### Longitudinal speed of sound, bulk modulus, mean nearest-neighbour distance and transverse speed of sound for a set of crystals of space group Imm2 that contain sulfur

This entry covers 14 crystals of space group Imm2 that contain sulfur. Their longitudinal speed of sound, bulk modulus, mean nearest-neighbour distance and transverse speed of sound were calculated with PET-OMAD-S, using UPET 0.3.1.

```
crystal,longitudinal speed of sound (km/s),bulk modulus (GPa),mean nearest-neighbour distance (Å),transverse speed of sound (km/s)
Cd5TeSe2S2,3.640,51,2.584,1.690
BeCd2SeS2,4.499,65,2.358,2.232
Cd2HgS3,3.739,60,2.526,1.663
Cd3SeS2,3.871,57,2.540,1.715
MgAl2In2CdS8,5.309,74,2.459,2.623
Zn7Se6S,4.433,64,2.405,2.355
Cd3TeSeS,3.542,49,2.621,1.640
Hg5Te4S,2.730,42,2.698,1.263
Cd2HgSeS2,3.551,56,2.546,1.569
Zn3SeS2,4.928,71,2.337,2.599
ZnCd4Se2S3,4.017,58,2.469,1.903
ZrHfSi2SeS,5.662,123,2.621,3.320
LiIn2BiSeS,2.963,33,2.574,1.443
Hg3TeSeS,2.840,48,2.640,1.203
```

The transverse speed of sound is highest for ZrHfSi2SeS, with 3.320 km/s. It is lowest for Hg3TeSeS, with 1.203 km/s. Crystals with a higher transverse speed of sound mostly have a higher longitudinal speed of sound as well. The tendency has exceptions. Cd5TeSe2S2 has a higher transverse speed of sound than Cd2HgS3, at 1.690 km/s against 1.663 km/s. Yet its longitudinal speed of sound is lower, at 3.640 km/s against 3.739 km/s. Split the table into the 4 crystals that contain mercury and the rest. The mean transverse speed of sound is 1.425 km/s for the first group and 2.152 km/s for the second.